**Selected crystals that contain nickel and their calculated density of states near the Fermi level and volume per atom**

Calculations with RPBE in SIESTA 5.4.2 provided the density of states near the Fermi level and volume per atom of the 16 crystals that contain nickel collected in the following table.

```json
[
  {"crystal": "NbNi3", "structure": "Cu3Au type", "DOS within 0.2 eV of the Fermi level (states/eV per atom)": 1.648, "volume per atom (Å³)": 12.8},
  {"crystal": "FeNiRuSi6", "structure": "Imm2", "DOS within 0.2 eV of the Fermi level (states/eV per atom)": 0.419, "volume per atom (Å³)": 14.0},
  {"crystal": "SrNi2As2", "structure": "I4/mmm", "DOS within 0.2 eV of the Fermi level (states/eV per atom)": 0.704, "volume per atom (Å³)": 19.4},
  {"crystal": "LuNi2B2C", "structure": "I4/mmm", "DOS within 0.2 eV of the Fermi level (states/eV per atom)": 0.516, "volume per atom (Å³)": 10.9},
  {"crystal": "Al5NiCuPt2", "structure": "P3m1", "DOS within 0.2 eV of the Fermi level (states/eV per atom)": 0.537, "volume per atom (Å³)": 17.1},
  {"crystal": "NiW2", "structure": "fluorite", "DOS within 0.2 eV of the Fermi level (states/eV per atom)": 1.326, "volume per atom (Å³)": 16.3},
  {"crystal": "NiIrSi", "structure": "Amm2", "DOS within 0.2 eV of the Fermi level (states/eV per atom)": 0.809, "volume per atom (Å³)": 13.3},
  {"crystal": "TiNiSi2", "structure": "Pmmn", "DOS within 0.2 eV of the Fermi level (states/eV per atom)": 0.373, "volume per atom (Å³)": 13.7},
  {"crystal": "HfNi2Si2", "structure": "I4/mmm", "DOS within 0.2 eV of the Fermi level (states/eV per atom)": 0.541, "volume per atom (Å³)": 13.9},
  {"crystal": "Al3Ga3Ni2Pt2", "structure": "Pm", "DOS within 0.2 eV of the Fermi level (states/eV per atom)": 0.231, "volume per atom (Å³)": 15.8},
  {"crystal": "TaNbAl4Ni2", "structure": "Cm", "DOS within 0.2 eV of the Fermi level (states/eV per atom)": 0.792, "volume per atom (Å³)": 15.1},
  {"crystal": "Al2Ni", "structure": "Immm", "DOS within 0.2 eV of the Fermi level (states/eV per atom)": 0.274, "volume per atom (Å³)": 13.6},
  {"crystal": "Al2Ni", "structure": "P-3m1", "DOS within 0.2 eV of the Fermi level (states/eV per atom)": 0.404, "volume per atom (Å³)": 14.0},
  {"crystal": "Ni3IrSn4", "structure": "R3m", "DOS within 0.2 eV of the Fermi level (states/eV per atom)": 0.521, "volume per atom (Å³)": 18.1},
  {"crystal": "InNiAg", "structure": "P6_3/mmc", "DOS within 0.2 eV of the Fermi level (states/eV per atom)": 0.577, "volume per atom (Å³)": 17.9},
  {"crystal": "NiSi", "structure": "rock salt", "DOS within 0.2 eV of the Fermi level (states/eV per atom)": 0.618, "volume per atom (Å³)": 13.8}
]
```

The values given here reveal no systematic dependence of the density of states near the Fermi level on the volume per atom. The volume per atom ranges from 10.9 Å³ for LuNi2B2C to 19.4 Å³ for SrNi2As2. Computations of this nature leave open whether every one of these crystals can be produced, and a number of them remain theoretical.